Band gap, density and lattice parameter a computed for crystals of space group P3m1 that contain antimony

The table lists the band gap, density and lattice parameter a of 13 crystals of space group P3m1 that contain antimony, as calculated with HSE06 in the unnamed code. Values of the mean atomic mass derive from the formula rather than from the calculations.

| crystal | band gap (eV) | mean atomic mass (u) | density (g/cm³) | a (Å) |
|---|---|---|---|---|
| GaIn2SbAs2 | 0.00 | 95.2 | 5.5 | 4.3256 |
| InAu2PdSb | 0.00 | 147.4 | 11.3 | 4.1919 |
| AlIn5Sb3As3 | 0.00 | 99.3 | 5.4 | 4.4257 |
| RbGaSbH | 1.35 | 69.5 | 4.3 | 4.3933 |
| GaB2SbAs2 | 1.00 | 60.5 | 5.6 | 3.6900 |
| Ga6SbAs4P | 0.39 | 72.6 | 5.1 | 4.0343 |
| Al2Ga4Sb3P3 | 0.24 | 65.9 | 4.4 | 4.0947 |
| Al6SbAs4P | 1.23 | 51.2 | 3.6 | 4.0398 |
| NiAuSnSb | 0.00 | 124.0 | 10.4 | 4.1200 |
| LaZnAuSb2 | 0.20 | 129.0 | 7.7 | 4.6197 |
| AlIn3Sb3N | 0.00 | 93.8 | 5.5 | 4.2852 |
| Al2GaSbAs2 | 0.65 | 65.9 | 4.4 | 4.1335 |
| AlIn3Sb4 | 0.70 | 107.3 | 5.3 | 4.5487 |

Crystals that contain indium, 5 in number, have a mean band gap of 0.14 eV. For the others the mean is 0.63 eV. Where the band gap is larger, the density is usually lower. This does not hold for GaB2SbAs2 and Al2Ga4Sb3P3. The band gap of GaB2SbAs2 is larger, 1.00 eV against 0.24 eV, while its density is higher, 5.6 g/cm³ against 4.4 g/cm³.